### Calculated values of band gaps for crystals that contain oxygen

The following table gives the band gaps for 12 crystals that contain oxygen. These values come from HSE06@PBE calculations carried out in GPAW 26.7.0. The crystal structures had been relaxed with LDA before these calculations. The column of mean atomic mass is determined by the formula, not by the calculations.

| crystal | structure | mean atomic mass (u) | band gap (eV) |
|---|---|---|---|
| LiAlO2 | R-3m | 16 | 8.70 |
| MgSiO3 | C2/c | 20 | 6.68 |
| MgSiO3 | Pnma | 20 | 8.24 |
| Si3GeO8 | C2/m | 24 | 6.22 |
| Li4TeSeO6 | P1 | 28 | 4.41 |
| Li2ZrMoO6 | R-3 | 30 | 3.99 |
| Ge2SnO6 | C222 | 40 | 4.57 |
| LiTaO3 | R-3c | 47 | 5.30 |
| GaInCd3GeO8 | Cm | 52 | 1.94 |
| YTaO4 | P-4m2 | 56 | 4.36 |
| HfGeO3 | cubic perovskite | 60 | 2.89 |
| Ta2O5 | Pmm2 | 63 | 3.92 |

Where the mean atomic mass is higher, the band gap is usually smaller. The trend does not hold for LiTaO3 and Li4TeSeO6. Although the mean atomic mass of LiTaO3 is higher (47 u compared with 28 u), its band gap is larger, at 5.30 eV against 4.41 eV. Of the crystals in the table, LiAlO2 has the largest band gap (8.70 eV) and GaInCd3GeO8 the smallest band gap (1.94 eV). Averaged over the 3 crystals that contain silicon, the band gap is 7.05 eV, against 4.45 eV for the other crystals.